### Crystals that contain fluorine: maximum atomic spin moment, volume per atom and formation energy

For 14 crystals that contain fluorine, the table gives the maximum atomic spin moment, volume per atom and formation energy that VASP yields at the PBE+U level.

```
crystal,structure,max. spin moment of an atom (μB),volume per atom (Å³),formation energy (eV/atom)
Sr2Mg2FeF10,C2/m,3.78,13.10,-3.70
MgV2F10,C2/m,0.98,14.42,-3.20
Sr3Mn2O5F2,I4/mmm,3.68,13.83,-2.96
Cs2SrCo2F8,R-3m,2.74,20.02,-2.91
Cs2KMn2F9,P6_3/mmc,3.95,18.75,-2.88
VOF,P2_1,1.97,11.63,-2.85
K2FeCoF7,Imma,4.42,15.12,-2.79
Na2Li3NiF8,C2/m,2.33,12.19,-2.77
LiNiF3,R-3,1.84,10.66,-2.68
K3MnAg2F9,P4/mmm,4.43,16.50,-2.45
InFeF4,C2/c,4.40,15.80,-2.45
ZnCrAg2F7,Imma,2.92,14.08,-2.28
CrCoAg2F7,Imma,2.94,13.98,-2.21
Co4OF6,Ccce,2.77,11.11,-2.12
```

Across the table, the volume per atom gives no clear guide to the formation energy. Sr3Mn2O5F2 and CrCoAg2F7 have nearly the same volume per atom (13.83 Å³ and 13.98 Å³) but clearly different values of the formation energy (−2.96 eV/atom and −2.21 eV/atom). At −2.12 eV/atom, the formation energy of Co4OF6 exceeds that of every other crystal here, and at −3.70 eV/atom, the formation energy of Sr2Mg2FeF10 falls below all the rest.